**Density, band gap and density of states near the Fermi level for a set of crystals of three elements**

The density, band gap and density of states near the Fermi level given here for 17 crystals of three elements are calculated values (SCAN, GPAW).

| crystal | structure | density (g/cm³) | band gap (eV) | DOS within 0.2 eV of the Fermi level (states/eV per atom) |
|---|---|---|---|---|
| MgCuSn | half-Heusler | 5.913 | 0.0 | 0.33 |
| GaInTe2 | R-3m | 6.729 | 0.0 | 0.40 |
| Al3CoCu2 | Fmm2 | 5.617 | 0.0 | 0.41 |
| LiGa2Ni | Heusler | 6.923 | 0.0 | 0.22 |
| Li2InPd | F-43m | 6.189 | 0.0 | 0.35 |
| Ti2CuAg | P4mm | 7.226 | 0.0 | 0.55 |
| GaTlTe2 | R-3m | 7.633 | 0.0 | 0.22 |
| BaScO3 | cubic perovskite | 5.252 | 0.0 | 1.07 |
| Ni2CuSn | F-43m | 9.655 | 0.0 | 0.53 |
| LiInGe | half-Heusler | 5.169 | 0.0 | 0.03 |
| ZnNi3C | Pm-3m | 8.175 | 0.0 | 0.77 |
| ZrAlCu2 | Heusler | 6.886 | 0.0 | 0.29 |
| FeMoP2 | P-3m1 | 6.826 | 0.0 | 0.55 |
| CeZnCu | Imm2 | 7.822 | 0.0 | 1.70 |
| YPt3B | Pm-3m | 14.558 | 0.0 | 0.53 |
| ZrCu2Au | Heusler | 11.478 | 0.0 | 0.46 |
| BaTaO3 | cubic perovskite | 8.888 | 0.0 | 0.24 |

Of the crystals in the table, YPt3B has the highest density (14.558 g/cm³) and LiInGe the lowest density (5.169 g/cm³). No clear relation between the density of states near the Fermi level and the density is apparent in this table.